For 11 crystals of three elements, the mean nearest-neighbour distance and density given here were computed at the OFR2 level using VASP 6.6.1. Of the quantities listed, the mean atomic mass is the one determined by the formula and not by the calculations.

```
crystal,structure,mean atomic mass (u),mean nearest-neighbour distance (Å),density (g/cm³)
Sr2CaTe3,P-3m1,100,3.2388,4.790
TiPd2Sn,Heusler,95,2.7665,9.664
MnCo2Sn,Heusler,73,2.5583,9.389
SrCaO2,P4/mmm,40,2.4857,4.308
NiTeSe,P3m1,88,2.4625,7.419
AlCo2Ge2,P-3m1,58,2.3701,7.319
NiPtSi2,Pmn2_1,77,2.3456,9.514
Zn6SeS5,P3m1,53,2.3293,4.418
Si2GeC,P-4m2,35,2.0751,3.877
CoPtO2,R-3m,72,1.9161,11.703
Ge2N2O,Cmc2_1,38,1.7938,4.565
```

Crystals with a higher mean atomic mass tend to have a larger mean nearest-neighbour distance as well, although the trend is not without exceptions. NiPtSi2 and SrCaO2 run counter to this tendency. NiPtSi2 has the higher mean atomic mass of the two, 77 u against 40 u, but a smaller mean nearest-neighbour distance, 2.3456 Å against 2.4857 Å. The mean nearest-neighbour distance is largest for Sr2CaTe3 and smallest for Ge2N2O, with values of 3.2388 Å and 1.7938 Å respectively. For MnCo2Sn the mean atomic mass is 73 u and the mean nearest-neighbour distance 2.5583 Å. For CoPtO2 the values are 72 u and 1.9161 Å, so only the mean nearest-neighbour distance differs appreciably.